Mean nearest-neighbour distance and density of crystals of space group Immm

The mean nearest-neighbour distance and density given here for 10 crystals of space group Immm were obtained by calculation, with SevenNet-l3i5 as the method and SevenNet 0.13.0 as the code. The mean atomic mass listed here is derived from the formula, not computed by the workflow.

<table>
<tr><th>crystal</th><th>mean nearest-neighbour distance (Å)</th><th>density (g/cm³)</th><th>mean atomic mass (u)</th></tr>
<tr><td>Li2TiO3</td><td>1.9940</td><td>3.43</td><td>18</td></tr>
<tr><td>TiSi3O8</td><td>1.7939</td><td>4.17</td><td>22</td></tr>
<tr><td>ScAl2N3</td><td>2.0466</td><td>4.09</td><td>23</td></tr>
<tr><td>Li2Cu2NCl</td><td>1.9506</td><td>3.29</td><td>32</td></tr>
<tr><td>KNa2Cl3</td><td>2.8621</td><td>2.01</td><td>32</td></tr>
<tr><td>Co2MoB4</td><td>1.9365</td><td>7.37</td><td>37</td></tr>
<tr><td>Zr2Ti2NbN5</td><td>2.2027</td><td>6.65</td><td>44</td></tr>
<tr><td>Nb2CrN3</td><td>2.1157</td><td>7.55</td><td>47</td></tr>
<tr><td>Zr2MoN3</td><td>2.2341</td><td>7.54</td><td>53</td></tr>
<tr><td>TaNb2C3</td><td>2.2418</td><td>9.80</td><td>67</td></tr>
</table>

Among all entries, TaNb2C3 shows the highest density and KNa2Cl3 the lowest density, with values of 9.80 g/cm³ and 2.01 g/cm³ respectively. Comparing the columns shows that a higher mean atomic mass mostly accompanies a higher density, even if the pattern has exceptions. Not every pair fits the tendency. The density of TiSi3O8 (4.17 g/cm³) is higher than that of Li2Cu2NCl (3.29 g/cm³), but the mean atomic mass of TiSi3O8, 22 u, is lower than the 32 u found for Li2Cu2NCl. With a volume per atom of 16.004 Å³ against 8.621 Å³, the atoms of Li2Cu2NCl take up more room than those of TiSi3O8. As density is the mean atomic mass divided by this volume, it is this difference that makes Li2Cu2NCl the less dense crystal despite its heavier atoms.